This table holds calculated minimum direct gaps of 13 crystals that contain oxygen. Method: revPBE, program: VASP 6.6.1. The structures used here are PBE relaxations. The mean atomic mass is not a calculated result. It follows from the formula.

| crystal | structure | mean atomic mass (u) | minimum direct gap (eV) |
|---|---|---|---|
| InAu7O4 | C2/m | 129.8 | 0.6 |
| RbBiO2 | C2/c | 81.6 | 2.2 |
| Ba2LaTaO6 | C2/m | 69.1 | 3.8 |
| NaBiO2 | C2/c | 66.0 | 1.3 |
| LaTaSn2O6 | C2/m | 65.3 | 2.1 |
| Ba2TiPbO6 | P4/mmm | 62.6 | 1.0 |
| La3YO6 | P3m1 | 60.2 | 4.0 |
| Ba2TiSnO6 | P4/mmm | 53.7 | 2.7 |
| HfTiO4 | Pmn2_1 | 48.4 | 2.1 |
| NaLaTi4Pb2O12 | P-42m | 48.0 | 1.8 |
| GaInO3 | R-3c | 46.5 | 1.3 |
| SrSc2TiO6 | R32 | 32.1 | 2.4 |
| NaCa2LaTi4O12 | P-42m | 31.3 | 1.9 |

Here the minimum direct gap says little about the mean atomic mass.